## Results for crystals of two elements: minimum direct gap, Young's modulus, mean nearest-neighbour distance and elastic constant C33

We computed the minimum direct gap, Young's modulus, mean nearest-neighbour distance and elastic constant C33 of 11 crystals of two elements at the PBEsol level in VASP 6.6.1, and the table gathers the values.

| crystal | structure | minimum direct gap (eV) | Young's modulus (GPa) | mean nearest-neighbour distance (Å) | C33 (GPa) |
|---|---|---|---|---|---|
| SiO2 | P4_2/mnm | 5.318 | 511 | 1.77 | 716 |
| Ga2O3 | R-3c | 2.926 | 249 | 1.93 | 341 |
| ZrO2 | rutile | 3.587 | 247 | 2.10 | 459 |
| Sc2O3 | R-3c | 4.265 | 219 | 2.06 | 253 |
| Y2O3 | R-3c | 4.556 | 169 | 2.22 | 177 |
| Si3Ge | P-3m1 | 0.618 | 144 | 2.37 | 201 |
| Y2O3 | P-4m2 | 1.608 | 126 | 2.25 | 213 |
| SiSn | P6_3/mmc | 0.265 | 93 | 2.47 | 127 |
| LiC | I4_1/acd | 3.414 | 66 | 1.72 | 79 |
| CdTe | R3m | 0.670 | 38 | 2.81 | 70 |
| TiS2 | I-42d | 1.728 | 23 | 2.26 | 34 |

SiO2 has the highest Young's modulus in the table, at 511 GPa, and TiS2 has the lowest Young's modulus, at 23 GPa. On the whole, the Young's modulus rises with the elastic constant C33. The trend does not hold for Y2O3 (P-4m2) and Y2O3 (R-3c). Although the elastic constant C33 of Y2O3 (P-4m2) is higher (213 GPa versus 177 GPa), its Young's modulus (126 GPa) is lower than that of Y2O3 (R-3c) (169 GPa). Of the crystals listed, 6 contain oxygen. Their Young's modulus averages 254 GPa, against 73 GPa for the remaining ones.